# The mean nearest-neighbour distance, c-axis Drude plasma energy and c-axis product of resistivity and mean free path of crystals that contain nickel

Using r2SCAN in the unnamed code, we obtain the mean nearest-neighbour distance, c-axis Drude plasma energy and c-axis product of resistivity and mean free path of 18 crystals that contain nickel. The table below lists the results. The formula fixes the mean atomic mass, so this column does not depend on the calculations.

| crystal | mean atomic mass (u) | mean nearest-neighbour distance (Å) | c-axis Drude plasma energy (eV) | c-axis product of resistivity and mean free path (×10⁻¹⁶ Ω m²) |
|---|---|---|---|---|
| NiRuSi2 (P4mm) | 54 | 2.328 | 3.62 | 19.7 |
| VNi3 (I4/mmm) | 57 | 2.467 | 3.94 | 11.4 |
| In2Ni2SnSb (P-4m2) | 98 | 2.674 | 4.12 | 19.1 |
| LaNi2P2 (I4/mmm) | 64 | 2.452 | 4.35 | 13.1 |
| Al3Ni2 (P-3m1) | 40 | 2.421 | 4.48 | 20.9 |
| NiAuSnSb (P3m1) | 124 | 2.640 | 4.69 | 17.1 |
| AlNi2Cu (P4/mmm) | 52 | 2.478 | 5.00 | 12.6 |
| NiAuSn2 (P-3m1) | 123 | 2.635 | 5.00 | 14.2 |
| In2Ni3Cu (P-6m2) | 78 | 2.497 | 5.09 | 10.6 |
| TiAl3Ni2 (P-3m1) | 41 | 2.495 | 5.11 | 9.1 |
| NiAgIr2 (P4/mmm) | 138 | 2.661 | 5.66 | 6.1 |
| YNi2Si2 (I4/mmm) | 52 | 2.440 | 5.91 | 8.4 |
| NiCu2Ag (P4mm) | 73 | 2.499 | 6.04 | 9.8 |
| Al3Ni2Rh (P-3m1) | 50 | 2.505 | 6.41 | 7.6 |
| NiCu3 (P4/mmm) | 62 | 2.489 | 6.51 | 8.4 |
| Ni3CuSn2 (P6/mmm) | 80 | 2.558 | 6.62 | 8.5 |
| Al3Ni2Ag (P4/mmm) | 51 | 2.527 | 7.01 | 9.7 |
| InNiAu2 (I-4m2) | 142 | 2.842 | 7.64 | 7.7 |

The c-axis product of resistivity and mean free path is largest for Al3Ni2, at 20.9 ×10⁻¹⁶ Ω m², and smallest for NiAgIr2, at 6.1 ×10⁻¹⁶ Ω m². The table shows a general tendency for the c-axis product of resistivity and mean free path to decrease as the c-axis Drude plasma energy increases, although not in every case. The tendency does not hold for Al3Ni2Ag and NiAgIr2. With 7.01 eV against 5.66 eV, Al3Ni2Ag has the higher c-axis Drude plasma energy, yet its c-axis product of resistivity and mean free path is larger: 9.7 ×10⁻¹⁶ Ω m² against 6.1 ×10⁻¹⁶ Ω m².